Using the unnamed code with r2SCAN, we computed the electron affinity, minimum direct gap and ionisation energy of 12 films that contain oxygen. The table gives the values. We did not relax the structures again. They had been relaxed earlier with PBE.

| crystal | crystal structure | film | electron affinity (eV) | minimum direct gap (eV) | ionisation energy (eV) |
|---|---|---|---|---|---|
| NaLaO2(110) | – | 8 Å, La at the surface | 1.292 | 2.20 | 3.48 |
| RbLuSO(11-20) | R3m | 7.4 Å | 1.519 | 2.93 | 4.43 |
| YTaPb2O6(010) | Amm2 | 12.4 Å | 3.075 | 3.28 | 5.96 |
| SrTiO3(100) | I4/mcm | 5.6 Å | 2.245 | 3.47 | 5.71 |
| GeO2(110) | rutile | 12.7 Å | 6.463 | 1.85 | 8.29 |
| SnO2(0001) | P3_221 | 6.4 Å | 6.548 | 1.97 | 8.43 |
| CoAgO2(11-20) | P6_3/mmc | 5.8 Å | 4.355 | 0.62 | 4.83 |
| MgZn3CdHgO6(10-10) | – | 10 Å, Hg at the surface | 4.681 | 1.58 | 6.26 |
| KSbO3(11-20) | R-3 | 11.0 Å | 3.788 | 2.83 | 6.62 |
| LaAgO2(11-20) | P6_3/mmc | 5.8 Å | 1.596 | 2.46 | 4.04 |
| Sr2ZrHfO6(100) | I4/m | 5.8 Å | 1.349 | 4.31 | 5.50 |
| V2Cd2O7(110) | C2/m | 11.1 Å | 4.537 | 3.08 | 7.54 |

- At the top of the range for ionisation energy was SnO2(0001) with 8.43 eV. At the bottom was NaLaO2(110) with 3.48 eV.
- Crystals with a higher ionisation energy mostly had a larger electron affinity as well, though not in every case.
- YTaPb2O6(010) and CoAgO2(11-20) went against the tendency. The ionisation energy was higher for YTaPb2O6(010) (5.96 eV) than for CoAgO2(11-20) (4.83 eV), while the electron affinity of YTaPb2O6(010) (3.075 eV) was smaller than that of CoAgO2(11-20) (4.355 eV).